# A survey of formation energy, lattice parameter c and mean nearest-neighbour distance in crystals of space group P-31m

The table below lists the formation energy, lattice parameter c and mean nearest-neighbour distance of 7 crystals of space group P-31m, all calculated with vdW-DF-cx in SIESTA.

```
crystal      formation energy (eV/atom)   c (Å)  mean nearest-neighbour distance (Å)
InSiTe3                         -0.2151  7.0399                               2.5936
VMoI6                           -0.7385  6.3895                               2.7659
ScVBr6                          -1.6679  6.2959                               2.5547
VMoBr6                          -1.0248  5.9882                               2.5407
Zr10AlCd6Sn                     -0.1417  5.8238                               2.8951
VMoCl6                          -1.2730  5.7565                               2.3837
Zr10AlSi6Sn                     -0.7409  5.6746                               2.7642
```

In this table, the formation energy and the lattice parameter c show no clear relation to each other. Of the crystals in the table, InSiTe3 has the largest lattice parameter c, at 7.0399 Å, and Zr10AlSi6Sn the smallest, at 5.6746 Å. Along VMoCl6 5.7565 Å, VMoBr6 5.9882 Å, VMoI6 6.3895 Å, in which one element descends its group of the periodic table, the lattice parameter c goes up with every step.